### Elastic constant C12, elastic constant C11 and Young's modulus of crystals of space group F-43m that contain platinum: Calculated Values

This table covers 6 crystals of space group F-43m that contain platinum. Their elastic constant C12, elastic constant C11 and Young's modulus come from PBE calculations run in VASP.

| crystal | C12 (GPa) | C11 (GPa) | Young's modulus (GPa) |
|---|---|---|---|
| Li2CdPt | 65.72 | 68 | 31.7 |
| Li2InPt | 68.29 | 82 | 57.8 |
| Li2PtSb | 73.00 | 94 | 78.6 |
| Li2GaPt | 74.89 | 100 | 86.7 |
| MnGaFePt | 166.36 | 202 | 146.9 |
| Be5Pt | 54.53 | 394 | 363.1 |

The order by elastic constant C11 and the order by Young's modulus are identical, without exception.